Table of films with (100) faces with surface energy and work function

Below are 13 films with (100) faces with their surface energy and work function. All values are calculated: PBE, run in the unnamed plane-wave code.

```
crystal          crystal structure    film  surface energy (J/m²)  work function (eV)
MgZnO2(100)                   Cmmm   3.9 Å                  2.702                5.49
PdPtGe2(100)                Pmn2_1   3.7 Å                  0.746                4.83
Al2GaPtRu2(100)               Cmmm  10.6 Å                  1.907                4.81
WMoSi4(100)                   Cmmm  11.4 Å                  2.236                4.23
Hf4CdPt(100)                  C2/m  11.5 Å                  2.524                4.16
Hf3Ti2N5(100)                 C2/m  13.6 Å                  2.473                4.07
FeCo(100)                     Cmmm   9.9 Å                  2.545                4.02
LuMnCoSi2(100)               I-4m2   3.9 Å                  1.842                4.01
Ti2Mo2CN(100)                I-4m2   6.4 Å                  1.933                3.96
Hf4CdPd(100)                  C2/m  11.8 Å                  2.647                3.93
Ta6SiC5(100)                  C2/m   9.7 Å                  3.134                3.91
ZrGa3(100)                  I4/mmm   4.0 Å                  1.260                3.89
Zr2Au(100)                  I4/mmm   6.6 Å                  1.641                3.54
```

The surface energy is highest for Ta6SiC5(100), with 3.134 J/m², and lowest for PdPtGe2(100), with 0.746 J/m². Sorting by surface energy gives no clear order in the work function.